## Crystals that contain gallium, density and volume per atom

Calculated density and volume per atom for 8 crystals that contain gallium (PET-OMat-S, UPET 0.3.1). Mean atomic mass comes straight from the formula, not from the calculations.

| crystal | structure | density (g/cm³) | mean atomic mass (u) | volume per atom (Å³) |
|---|---|---|---|---|
| AlGa3P4 | Amm2 | 3.58 | 45.0 | 20.9 |
| Al2Ga2SbAs3 | Fmm2 | 4.45 | 67.5 | 25.2 |
| AlGaO3 | R3 | 4.84 | 28.9 | 9.9 |
| ScGa3N4 | P-6m2 | 5.37 | 38.8 | 12.0 |
| GaAgHg2SeS3 | Cm | 6.17 | 94.2 | 25.4 |
| GaInCdO4 | R3m | 6.43 | 51.6 | 13.3 |
| GaInN2 | Pmmn | 6.60 | 53.1 | 13.4 |
| TaGaNi3Cu3 | Pmmm | 10.25 | 77.2 | 12.5 |

Most crystals with a larger volume per atom have a higher mean atomic mass too, but the trend is not strict. The trend fails for AlGa3P4 and TaGaNi3Cu3. Although the volume per atom of AlGa3P4 is larger (20.9 Å³, against 12.5 Å³), its mean atomic mass is lower, at 45.0 u against 77.2 u. Caution: some of these crystals exist only on paper, and the calculations cannot tell which of them can be made.